Computed values for sheets that contain copper: mean nearest-neighbour distance and energy above the bulk

For each of 10 sheets that contain copper, the table gives the mean nearest-neighbour distance and energy above the bulk as calculated with PET-OMat-S+D3(BJ) in UPET.

| crystal | form | mean nearest-neighbour distance (Å) | energy above the bulk (J/m²) |
|---|---|---|---|
| InCuTe2 | 2 layers | 2.7757 | 0.51 |
| GaCuI4 | 2 layers | 2.7264 | 0.30 |
| CuAgI2 | single layer | 2.7093 | 0.36 |
| GaCuBr4 | 3 layers | 2.5448 | 0.26 |
| CuTe2Cl | 2 layers | 2.4304 | 0.47 |
| Cu2WSe2S2 | single layer | 2.2970 | 0.44 |
| InCuP2Se6 | 2 layers | 2.2809 | 0.28 |
| Al2Cu2Bi2S3Cl8 | 2 layers | 2.2346 | 0.24 |
| CuCl | single layer | 2.1551 | 0.33 |
| Cu2SO4 | single layer | 1.5977 | 0.61 |

Within this set of crystals, the mean nearest-neighbour distance cannot be read off from the energy above the bulk. The largest mean nearest-neighbour distance in the table belongs to InCuTe2, at 2.7757 Å, and the smallest to Cu2SO4, at 1.5977 Å.